# Table of density of states near the Fermi level and work function for films with (10-10) faces

What follows is a table of density of states near the Fermi level and work function for 6 films with (10-10) faces, computed with PW91 in GPAW 26.7.0. For the crystal structures, a relaxation with another method, PBEsol, was done first.

| crystal | crystal structure | film | DOS within 0.2 eV of the Fermi level (states/eV per atom) | work function (eV) |
|---|---|---|---|---|
| CuAg3(10-10) | – | 10 Å, Cu at the surface | 0.289 | 4.50 |
| Ag3Pd(10-10) | – | 10 Å, Pd at the surface | 0.314 | 4.83 |
| CdAuSn2(10-10) | – | 12 Å, Sn at the surface | 0.387 | 4.13 |
| MgScPtSi(10-10) | P6_3mc | 11.2 Å | 0.374 | 3.30 |
| Ag(10-10) | – | 10 Å, Ag at the surface | 0.283 | 4.43 |
| Ag3Au(10-10) | – | 10 Å, Au at the surface | 0.270 | 4.87 |

There is a tendency for a larger work function to go with a lower density of states near the Fermi level. It is a tendency, not a strict rule. An example that does not fit is Ag3Pd(10-10), whose work function of 4.83 eV is larger than the 4.43 eV of Ag(10-10), while its density of states near the Fermi level, at 0.314 states/eV per atom, is higher than the 0.283 states/eV per atom of Ag(10-10). The work function is largest for Ag3Au(10-10) (4.87 eV) and smallest for MgScPtSi(10-10) (3.30 eV).